**Crystals that contain caesium: static permittivity, elastic constant C11 and electronic permittivity**

For 6 crystals that contain caesium I calculated the static permittivity, elastic constant C11 and electronic permittivity with LDA, using VASP 6.6.1, and collected the results in the table below.

```
crystal              static relative permittivity  C11 (GPa)  electronic relative permittivity
CsKHI (P4mm)                                 7.29       19.7                             2.924
Cs2ICl (R-3m)                                5.36       24.3                             2.902
Cs4WTeO6 (P3)                                7.54       43.3                             3.357
CsCl (CsCl type)                             7.24       44.5                             3.155
CsYTe2 (R-3m)                               13.36       55.4                             7.234
CsKO (half-Heusler)                         11.21       73.6                             4.072
```

As a rough rule, crystals with a higher elastic constant C11 here also tend to have a higher electronic permittivity, though not in every case. For Cs2ICl and CsKHI, the elastic constant C11 is 24.3 GPa and 19.7 GPa, and the electronic permittivity is 2.902 and 2.924. Here the crystal with the higher elastic constant C11 has the lower electronic permittivity, against the tendency. The highest elastic constant C11 in the table belongs to CsKO (73.6 GPa). The lowest belongs to CsKHI (19.7 GPa).